## Band gaps of selected crystals of space group R-3c

The table below lists band gaps for 6 crystals of space group R-3c, calculated with WC in FLEUR MaX-R8.1. Geometries come from an earlier relaxation with PBE. The mean atomic mass is not a calculated result. It follows directly from the formula.

```
crystal,band gap (eV),mean atomic mass (u)
Tl2O3,0.000,91.35
LiBiO3,0.542,52.78
LaGaO3,3.250,51.33
Ga2O3,2.290,37.49
LiNbO3,2.471,29.57
Al2O3,5.777,20.39
```

Of all entries, Al2O3 has the largest band gap, at 5.777 eV. Tl2O3 has the smallest, at 0.000 eV. There is an inverse tendency between mean atomic mass and band gap. Where the mean atomic mass is higher, the band gap is mostly smaller. LaGaO3 and Ga2O3 do not fit the tendency. The mean atomic mass of LaGaO3 is higher (51.33 u against 37.49 u), while its band gap is larger (3.250 eV against 2.290 eV).